We calculated the defect formation energy, outward shift of the neighbours and maximum shift of a host atom of 12 point defects in crystals that contain phosphorus with r2SCAN, using the unnamed plane-wave code, and list them in the table.

```json
[
  {"crystal": "Al3As2P", "crystal structure": "P3m1", "defect": "P vacancy, cell of 23 atoms", "defect formation energy (eV)": 4.5, "mean outward shift of neighbours (Å)": -0.13, "max. shift of a host atom (Å)": 0.459},
  {"crystal": "SrPt3P", "crystal structure": "P4/nmm", "defect": "Sr vacancy, cell of 29 atoms", "defect formation energy (eV)": 3.9, "mean outward shift of neighbours (Å)": -0.07, "max. shift of a host atom (Å)": 0.347},
  {"crystal": "Ga4P3N", "crystal structure": "P-4m2", "defect": "P-on-N antisite, cell of 32 atoms", "defect formation energy (eV)": -0.8, "mean outward shift of neighbours (Å)": 0.26, "max. shift of a host atom (Å)": 0.264},
  {"crystal": "ScAl2GaP4", "crystal structure": "P4/mmm", "defect": "P vacancy (next to 4 Al, 1 Ga and 1 Sc), +3% biaxial strain in the (001) plane, cell of 31 atoms", "defect formation energy (eV)": 1.1, "mean outward shift of neighbours (Å)": 0.18, "max. shift of a host atom (Å)": 0.222},
  {"crystal": "Na4Mg4Sb3P", "crystal structure": "Cm", "defect": "Sb-on-P antisite, cell of 48 atoms", "defect formation energy (eV)": 0.0, "mean outward shift of neighbours (Å)": 0.15, "max. shift of a host atom (Å)": 0.216},
  {"crystal": "Al2In2AsP3", "crystal structure": "Cm", "defect": "In vacancy (site 2 of 2), +0.5% biaxial strain in the (001) plane, cell of 47 atoms", "defect formation energy (eV)": 4.6, "mean outward shift of neighbours (Å)": -0.05, "max. shift of a host atom (Å)": 0.210},
  {"crystal": "Ti3Mo3P4C2", "crystal structure": "P-3m1", "defect": "P-on-C antisite, cell of 48 atoms", "defect formation energy (eV)": -0.6, "mean outward shift of neighbours (Å)": 0.14, "max. shift of a host atom (Å)": 0.157},
  {"crystal": "Al2In5P5N2", "crystal structure": "Imm2", "defect": "In-on-Al antisite (next to 4 P), cell of 28 atoms", "defect formation energy (eV)": 0.9, "mean outward shift of neighbours (Å)": 0.14, "max. shift of a host atom (Å)": 0.148},
  {"crystal": "Ba2GaSnP", "crystal structure": "P2_1/m", "defect": "Ba vacancy (3-fold site), cell of 29 atoms", "defect formation energy (eV)": 4.6, "mean outward shift of neighbours (Å)": 0.08, "max. shift of a host atom (Å)": 0.136},
  {"crystal": "Nb8As3P5", "crystal structure": "Cm", "defect": "P-on-Nb antisite (site 7 of 8), cell of 32 atoms", "defect formation energy (eV)": 4.6, "mean outward shift of neighbours (Å)": 0.03, "max. shift of a host atom (Å)": 0.121},
  {"crystal": "LiFeP", "crystal structure": "P4/nmm", "defect": "Li vacancy, cell of 23 atoms", "defect formation energy (eV)": 1.7, "mean outward shift of neighbours (Å)": 0.00, "max. shift of a host atom (Å)": 0.066},
  {"crystal": "In2AsP", "crystal structure": "R3m", "defect": "As-on-In antisite (next to 4 As), cell of 32 atoms", "defect formation energy (eV)": 2.1, "mean outward shift of neighbours (Å)": -0.01, "max. shift of a host atom (Å)": 0.016}
]
```

On the whole, the defect formation energy is lower where the outward shift of the neighbours is larger, although the rule is not strict. The Ba vacancy in Ba2GaSnP and the Sr vacancy in SrPt3P provide a counterexample. The outward shift of the neighbours of the Ba vacancy in Ba2GaSnP is larger (0.08 Å against -0.07 Å), but the defect formation energy of the Ba vacancy in Ba2GaSnP is higher (4.6 eV against 3.9 eV). If we separate the 4 crystals that contain arsenic from the rest, their mean defect formation energy is 3.9 eV, compared with 1.3 eV for the rest. Each defect is neutral, and its energy assumes that atoms are exchanged with the pure elements.